## Point defects in crystals that contain copper, computed maximum shift of a host atom, density of states near the Fermi level and outward shift of the neighbours

For 10 point defects in crystals that contain copper, the maximum shift of a host atom, density of states near the Fermi level and outward shift of the neighbours were calculated in the unnamed code with PBEsol. The results are tabulated here.

| crystal | crystal structure | defect | max. shift of a host atom (Å) | DOS within 0.4 eV of the Fermi level (states/eV per atom) | mean outward shift of neighbours (Å) |
|---|---|---|---|---|---|
| Al3Cu | C2/m | Al-on-Cu antisite, cell of 48 atoms | 0.079 | 0.333 | 0.049 |
| CuAu5Sn6 | P-3m1 | Au vacancy (site 2 of 3), cell of 35 atoms | 0.134 | 0.346 | -0.122 |
| CuRh2Se4 | spinel | Cu vacancy, cell of 27 atoms | 0.041 | 0.500 | -0.038 |
| ZnCuS2 | P3m1 | Zn-on-Cu antisite, +2% biaxial strain in the (0001) plane, cell of 36 atoms | 0.075 | 0.468 | 0.067 |
| CuPd2Sn | P4/mmm | Cu vacancy, cell of 31 atoms | 0.091 | 0.371 | -0.011 |
| CuSn | NiAs type | Sn-on-Cu antisite, cell of 32 atoms | 0.218 | 0.367 | 0.176 |
| Al4Cu9 | P-43m | Cu vacancy (site 4 of 6), cell of 51 atoms | 0.285 | 0.212 | -0.069 |
| AlNiCu2 | F-43m | Cu vacancy (next to 4 Cu and 4 Ni), cell of 31 atoms | 0.105 | 0.428 | -0.088 |
| NaCu2 | cubic Laves | Na vacancy, cell of 47 atoms | 0.140 | 0.271 | -0.036 |
| Ni2Cu7 | P-31m | Ni-on-Cu antisite (next to 6 Cu and 6 Ni), cell of 27 atoms | 0.015 | 0.624 | -0.010 |

Where the density of states near the Fermi level is higher, the maximum shift of a host atom is usually smaller. The Sn-on-Cu antisite in CuSn runs against this: its density of states near the Fermi level is higher than that of the Al-on-Cu antisite in Al3Cu (0.367 states/eV per atom against 0.333 states/eV per atom), yet its maximum shift of a host atom is larger (0.218 Å against 0.079 Å). The Cu vacancy in CuPd2Sn (0.371 states/eV per atom) and the Sn-on-Cu antisite in CuSn (0.367 states/eV per atom) match in density of states near the Fermi level. Their maximum shift of a host atom differs: 0.091 Å for the Cu vacancy in CuPd2Sn, 0.218 Å for the Sn-on-Cu antisite in CuSn.